### Calculated formation energy, lattice parameter a and density in crystals of space group Fm-3m that contain carbon

Calculated formation energy, lattice parameter a and density are given here for 13 crystals of space group Fm-3m that contain carbon. The method is PBEsol, and the program is the unnamed code. The column of mean atomic mass needs no calculation. The formula fixes it.

| crystal | formation energy (eV/atom) | a (Å) | density (g/cm³) | mean atomic mass (u) |
|---|---|---|---|---|
| Ti2Ga6C | 0.221 | 8.1341 | 6.49 | 58 |
| Hf2Ga6C | 0.171 | 8.3008 | 9.14 | 87 |
| Zr2Ga6C | 0.061 | 8.3220 | 7.06 | 68 |
| Cr6Cu2CN | 0.030 | 7.5159 | 7.28 | 47 |
| Ni6Cu2C | -0.005 | 7.1503 | 8.93 | 55 |
| In2Co6CN | -0.094 | 7.5820 | 9.28 | 61 |
| AlInFe6C2 | -0.122 | 7.5211 | 7.82 | 50 |
| In2Ni6C | -0.160 | 7.4902 | 9.39 | 66 |
| Mg2Sc6C | -0.202 | 9.1469 | 2.87 | 37 |
| Nb6AlSnC2 | -0.218 | 8.5788 | 7.65 | 73 |
| Zn2Ni6C | -0.221 | 7.2056 | 8.79 | 55 |
| Y6Al2C | -0.350 | 9.5904 | 4.51 | 67 |
| Zr6AlSnC2 | -0.614 | 8.9996 | 6.53 | 72 |

Where the lattice parameter a is larger, the density is usually lower. One exception is Hf2Ga6C. Its lattice parameter a of 8.3008 Å exceeds the 7.5159 Å of Cr6Cu2CN. Its density, 9.14 g/cm³, is nevertheless higher than the 7.28 g/cm³ of Cr6Cu2CN. Another departure from the tendency involves In2Co6CN and Zn2Ni6C. Of the two, In2Co6CN has the larger lattice parameter a (7.5820 Å versus 7.2056 Å). Its density is higher, however, with 9.28 g/cm³ versus 8.79 g/cm³ for Zn2Ni6C. At 9.5904 Å, Y6Al2C has the largest lattice parameter a in the table. At the other end stands Ni6Cu2C, with 7.1503 Å.